# Table of maximum atomic spin moment, volume per atom, formation energy and density for crystals that contain iron

The following table gives the maximum atomic spin moment, volume per atom, formation energy and density of 9 crystals that contain iron. The values are results of PBE calculations carried out in VASP.

```
crystal,structure,max. spin moment of an atom (μB),volume per atom (Å³),formation energy (eV/atom),density (g/cm³)
FeCu3Sb2,P4mm,2.6,16.487,0.117,8.2
Fe13Co3,P4/mmm,2.5,11.502,-0.033,8.1
FeNiPt,Imm2,2.9,12.966,-0.169,13.2
BaFe4Sb12,Im-3,0.6,23.264,-0.188,7.6
AlFe2Co3,P4/mmm,2.8,11.571,-0.236,7.5
Hf3NbFe8,P3m1,1.8,13.861,-0.278,10.7
FeCoB,Cm,2.1,8.862,-0.284,7.8
MnFeAgO4,Imma,3.6,11.660,-1.112,5.8
KHf2FeO6,Amm2,3.9,14.029,-2.491,6.5
```

Of the crystals in the table, BaFe4Sb12 has the largest volume per atom, at 23.264 Å³, and FeCoB the smallest, at 8.862 Å³. As far as this table goes, the formation energy does not follow the volume per atom in any clear way. With nearly equal volume per atom, 11.502 Å³ for Fe13Co3 and 11.660 Å³ for MnFeAgO4, the two crystals differ clearly in formation energy: −0.033 eV/atom against −1.112 eV/atom. The 3 crystals that contain cobalt have a mean volume per atom of 10.645 Å³, the remainder one of 15.378 Å³.